Crystals of space group P4/mmm that contain oxygen, calculated mean nearest-neighbour distance and density

The table lists mean nearest-neighbour distance and density for 9 crystals of space group P4/mmm that contain oxygen, calculated with PBE in VASP. The mean atomic mass is derived from the formula alone.

| crystal | mean nearest-neighbour distance (Å) | density (g/cm³) | mean atomic mass (u) |
|---|---|---|---|
| BaCr2Bi2O | 2.6060 | 7.83 | 112.5 |
| YBi2BrO4 | 2.4308 | 7.54 | 81.3 |
| BaHf3O6 | 2.2064 | 9.08 | 76.9 |
| CsInSn2O6 | 2.2069 | 6.85 | 58.1 |
| CaTi2PbO6 | 2.1122 | 6.02 | 43.9 |
| LiAgO | 2.0991 | 5.87 | 43.6 |
| Y2TiCoO6 | 2.0300 | 5.67 | 38.1 |
| LiScFe2O4 | 2.0039 | 4.62 | 28.4 |
| CaZrAl2O6 | 1.9846 | 4.67 | 28.1 |

The largest mean nearest-neighbour distance belongs to BaCr2Bi2O (2.6060 Å), the smallest to CaZrAl2O6 (1.9846 Å). The mean atomic mass is mostly higher where the mean nearest-neighbour distance is larger. Compare CsInSn2O6 with BaHf3O6. With 2.2069 Å, CsInSn2O6 has the larger mean nearest-neighbour distance (against 2.2064 Å), yet its mean atomic mass of 58.1 u is lower than the 76.9 u of BaHf3O6.